For 13 crystals of three elements, the formation energy and Fermi velocity were obtained from LAK calculations carried out in VASP 6.6.1, and the results are compiled below.

| crystal | structure | formation energy (eV/atom) | mean Fermi velocity (×10⁵ m/s) |
|---|---|---|---|
| TaWGe | P3m1 | 0.3755 | 5.5 |
| Ta2SiGe | Pmmm | -0.0542 | 8.0 |
| AlWMo | I4mm | -0.0938 | 3.8 |
| TiVGe2 | R-3m | -0.1125 | 2.6 |
| AlCu2Pt | R-3m | -0.1869 | 6.6 |
| AlCu2Ru | F-43m | -0.1978 | 5.0 |
| TaWN | P3m1 | -0.2849 | 6.0 |
| TiNiSi2 | P4/mmm | -0.3663 | 4.5 |
| ZrHfB2 | P4/mmm | -0.3830 | 6.9 |
| Ti2SiGe | Pmmm | -0.3839 | 4.1 |
| NbPtRu2 | P4/mmm | -0.4630 | 4.8 |
| TiTaC2 | P4/mmm | -0.8854 | 7.5 |
| Sc2AsSe | R-3m | -1.5857 | 5.4 |

No clear relation between Fermi velocity and formation energy is apparent in this set.